The table lists the minimum direct gaps of 8 crystals that contain lead, calculated with WC in GPAW 26.7.0. The geometries are those obtained from an earlier relaxation with PBE. The column for the mean atomic mass is derived from the chemical formula of each crystal.

| crystal | minimum direct gap (eV) | mean atomic mass (u) |
|---|---|---|
| Ba2TiPbO6 (P4/mmm) | 0.957 | 63 |
| SrZrHfPbO6 (I-4) | 3.298 | 66 |
| SiPbO4 (P2_1) | 1.103 | 50 |
| Sr2HfPbO6 (P4/mmm) | 1.716 | 66 |
| Pb2SeS (P4/mmm) | 0.212 | 131 |
| Fe2PbO4 (Ama2) | 1.435 | 55 |
| Ba4Hf5PbO15 (P4/mmm) | 3.391 | 76 |
| Pb5Te4Se (C2/m) | 0.630 | 163 |

From these values, no systematic dependence of the minimum direct gap on the mean atomic mass can be identified.